# Band gap and lattice parameter a for a set of crystals of space group P-4m2

The band gap and lattice parameter a were calculated for 10 crystals of space group P-4m2. The method is PBE+D3. The program is GPAW. The mean atomic mass is not a calculated result. It follows from the formula.

```
crystal  mean atomic mass (u)  band gap (eV)  a (Å)
HgCdTe2                 142.1          0.000   4.62
Mg2SeS                   39.9          2.884   4.09
GaInSb2                 107.0          0.000   4.50
GaInN2                   53.1          0.261   3.37
CdHgI4                  136.8          1.562   4.40
SiPbC2                   64.8          1.066   3.37
Hg2TeSe                 151.9          0.000   4.51
GaInAs2                  83.6          0.000   4.18
Ga2AsN                   57.1          0.000   3.64
GaInP2                   61.6          0.866   4.03
```

Crystals with a larger lattice parameter a mostly have a higher mean atomic mass. The tendency does not hold for Mg2SeS and SiPbC2. The lattice parameter a of Mg2SeS is larger (4.09 Å, against 3.37 Å for SiPbC2). Its mean atomic mass is lower (39.9 u, against 64.8 u). The lattice parameter a of GaInSb2 is 4.50 Å, that of Hg2TeSe is 4.51 Å. These are almost equal. The mean atomic mass, however, is 107.0 u for GaInSb2 and 151.9 u for Hg2TeSe. Split the table into the 3 crystals that contain mercury and the rest. The mean lattice parameter a is 4.51 Å for the first group and 3.88 Å for the second.